Effective electron mass and band gap of crystals of space group P4/mmm

We calculated the effective electron mass and band gap of 10 crystals of space group P4/mmm with PBEsol, using VASP. The results are summarized in the table. These calculations start from structures that had already been relaxed with r2SCAN. The mean atomic mass in the table follows from the chemical formula alone.

| crystal | electron mass (mₑ) | mean atomic mass (u) | band gap (eV) |
|---|---|---|---|
| Ba2HfPbO6 | 0.19 | 75.63 | 0.47 |
| Ba4Sn5PbO15 | 0.19 | 63.60 | 0.86 |
| Ba4CaSn5O15 | 0.17 | 56.92 | 0.81 |
| HfAl2PbO6 | 0.48 | 53.56 | 2.10 |
| HfAl2SnO6 | 0.47 | 44.72 | 1.51 |
| SrHfAl2O6 | 0.55 | 41.61 | 2.08 |
| CsLiZnF4 | 0.52 | 40.17 | 3.86 |
| La2YAl3O9 | 0.51 | 39.44 | 3.15 |
| CaHfAl2O6 | 0.55 | 36.85 | 2.13 |
| MgHfAl2O6 | 0.35 | 35.28 | 2.20 |

On average, the effective electron mass is 0.18 mₑ for the 3 crystals that contain barium, and 0.49 mₑ for the rest. Crystals with a larger effective electron mass tend to have a larger band gap as well. One exception is SrHfAl2O6. Its effective electron mass of 0.55 mₑ is larger than the 0.35 mₑ of MgHfAl2O6, but its band gap, 2.08 eV, is smaller than that of MgHfAl2O6, 2.20 eV.

Not all of these crystals have necessarily been made. Calculations like these cannot tell, and some exist only on paper.